# Change in volume per atom, density of states near the Fermi level and distance to the site's neighbours of point defects in crystals that contain hafnium

Entries: 9 point defects in crystals that contain hafnium. For each, change in volume per atom, density of states near the Fermi level and distance to the site's neighbours as calculated with PBEsol (VASP).

| crystal | crystal structure | defect | change in volume (%) | DOS within 0.4 eV of the Fermi level (states/eV per atom) | mean distance to neighbours (Å) |
|---|---|---|---|---|---|
| HfB2 | P6/mmm | Se-doped, cell of 24 atoms | 4.965 | 0.23 | 2.0678 |
| HfBe2 | P6/mmm | As-doped, cell of 36 atoms | 0.569 | 0.51 | 2.2451 |
| Hf3Si2 | P4/mbm | Ti-doped, cell of 30 atoms | −0.805 | 0.66 | 2.6900 |
| Zr3HfN4 | Pm-3m | S-doped, cell of 64 atoms | 1.489 | 0.32 | 2.4444 |
| HfTaB2 | P4/mmm | N-doped, cell of 32 atoms | −1.069 | 0.31 | 2.2756 |
| HfWO4 | P4/mmm | Nb-doped, cell of 24 atoms | −0.519 | 0.77 | 2.1589 |
| Hf4CN3 | I4/mmm | 6.67% B | 0.956 | 0.24 | 2.2808 |
| HfTiN | Cmmm | 12.5% Pb | 1.859 | 0.52 | 2.4983 |
| Hf2CN | R-3m | 7.14% Ti | −1.110 | 0.23 | 2.2419 |

Range of change in volume per atom: from −1.110 % for Hf2CN with 7.14% Ti to 4.965 % for Se-doped HfB2. Checked change in volume per atom against density of states near the Fermi level: no clear connection in these data.